Lattice parameter a and formation energy of crystals of the NiAs type

The table lists the lattice parameter a and formation energy of 11 crystals of the NiAs type, as calculated with PET-OMAD-S in UPET 0.3.1.

```
crystal,a (Å),formation energy (eV/atom)
LiI,4.146,-1.34
PdSe,3.824,-0.31
TiSn,3.829,-0.17
ZnTe,4.066,-0.14
BaGe,4.084,-0.08
OsSi,3.379,-0.04
GeTe,4.120,-0.03
InP,3.804,0.04
GaSn,4.369,0.05
BiSb,4.349,0.07
SiC,2.854,0.45
```

Among the crystals listed, the lattice parameter a is largest for GaSn at 4.369 Å and smallest for SiC at 2.854 Å. No clear relation between the lattice parameter a and the formation energy is seen in this table. LiI and GeTe have nearly the same lattice parameter a (4.146 Å and 4.120 Å), but their formation energy differs clearly (-1.34 eV/atom and -0.03 eV/atom).